# Crystals of space group P4/mmm that contain oxygen, mean nearest-neighbour distance and maximum atomic spin moment

This page lists the mean nearest-neighbour distance and maximum atomic spin moment of 15 crystals of space group P4/mmm that contain oxygen. I calculated all values with PBE in VASP.

| crystal | mean nearest-neighbour distance (Å) | max. spin moment of an atom (μB) |
|---|---|---|
| Sr2MnCoO5 | 2.0624 | 2.978 |
| SmY2ClO4 | 2.3729 | 4.972 |
| La2FeCoO6 | 2.0717 | 2.838 |
| Sr2VCrO6 | 2.0751 | 2.131 |
| Cr2MoO9 | 1.8296 | 0.230 |
| CeTiSO2 | 2.2294 | 1.026 |
| SrCoSO2 | 2.2092 | 1.899 |
| SrFeNO2 | 2.0552 | 2.069 |
| LiMg6FeO8 | 2.0369 | 3.095 |
| Mg2VMnO6 | 1.9844 | 2.674 |
| PrMnSO2 | 2.2126 | 3.359 |
| Sr2FePtO6 | 2.1107 | 3.131 |
| Sr3HfMn2O9 | 2.0951 | 2.711 |
| Sr3Fe2CoO6 | 2.1209 | 2.961 |
| TiVPb2O6 | 2.1248 | 0.928 |

Mean nearest-neighbour distance ranges from 1.8296 Å for Cr2MoO9 up to 2.3729 Å for SmY2ClO4. Between maximum atomic spin moment and mean nearest-neighbour distance there is no clear pattern in this table.